## Point defects in crystals that contain aluminium, with calculated maximum atomic spin moment, maximum gap near the Fermi level and change in volume per atom

VASP was used to calculate the maximum atomic spin moment, maximum gap near the Fermi level and change in volume per atom of 6 point defects in crystals that contain aluminium with PBEsol, and the results were entered in the table.

| crystal | crystal structure | defect | max. spin moment of an atom (μB) | max. gap near the Fermi level (eV) | change in volume (%) |
|---|---|---|---|---|---|
| AlF3 | R-3c | Ni-doped, cell of 32 atoms | 0.80 | 5.1 | -1.677 |
| YAl3O6 | R3 | Hf-doped, cell of 40 atoms | 0.49 | 4.6 | -0.297 |
| Sc2AlGaO6 | R3 | Ti-doped, cell of 40 atoms | 0.80 | 3.8 | -0.345 |
| Al2O3 | C2/m | 8.33% N | 0.53 | 2.9 | 1.363 |
| AlGa3O6 | Cm | 11.1% Zn | 0.12 | 2.7 | 0.729 |
| Al5BN6 | R3 | Fe-doped, cell of 48 atoms | 3.66 | 1.9 | 0.307 |

A larger change in volume per atom mostly went together with a smaller maximum gap near the Fermi level. Not every crystal followed this tendency. Al2O3 with 8.33% N, with a change in volume per atom of 1.363 %, had a larger change in volume per atom than Fe-doped Al5BN6 (0.307 %), yet its maximum gap near the Fermi level of 2.9 eV was larger than the 1.9 eV of Fe-doped Al5BN6.